Computed maximum gap near the Fermi level and change in volume per atom of point defects in crystals that contain silicon

Each row is one of 12 point defects in crystals that contain silicon. The columns hold maximum gap near the Fermi level and change in volume per atom. The values come from PBEsol calculations run in the unnamed code.

| crystal | crystal structure | defect | max. gap near the Fermi level (eV) | change in volume (%) |
|---|---|---|---|---|
| SiC | P3m1 | Ni-doped, cell of 70 atoms | 0.698 | 0.140 |
| TiSiC2 | R3m | 6.25% N | 1.140 | -0.573 |
| SiGe3O8 | C2 | 16.7% Bi | 2.769 | 8.100 |
| Si3GeO8 | P2/m | Al-doped, cell of 48 atoms | 3.872 | 0.902 |
| SiO2 | P4_2/mnm | P-doped, cell of 24 atoms | 2.666 | 2.138 |
| Si3N4 | P6_3/m | 16.7% Pb | 1.587 | 8.819 |
| Mg2Si2AsP3 | C2 | 16.7% S | 0.992 | 0.155 |
| Si7Ge | Pmm2 | As-doped, cell of 32 atoms | 0.276 | -0.364 |
| Si3Ge | P2/m | B-doped, cell of 32 atoms | 0.278 | -2.844 |
| HfSiC2 | P3m1 | P-doped, cell of 36 atoms | 0.998 | 2.919 |
| TiSiO4 | C2 | 4.17% N | 2.640 | 0.361 |
| Si | I4_1/amd | Ga-doped, +1% biaxial strain in the (001) plane, cell of 54 atoms | 0.202 | -0.062 |

A larger change in volume per atom tends to go with a larger maximum gap near the Fermi level. Si3N4 with 16.7% Pb and Al-doped Si3GeO8 are one exception to this. The change in volume per atom of Si3N4 with 16.7% Pb is larger (8.819 % against 0.902 %). Its maximum gap near the Fermi level is smaller (1.587 eV against 3.872 eV).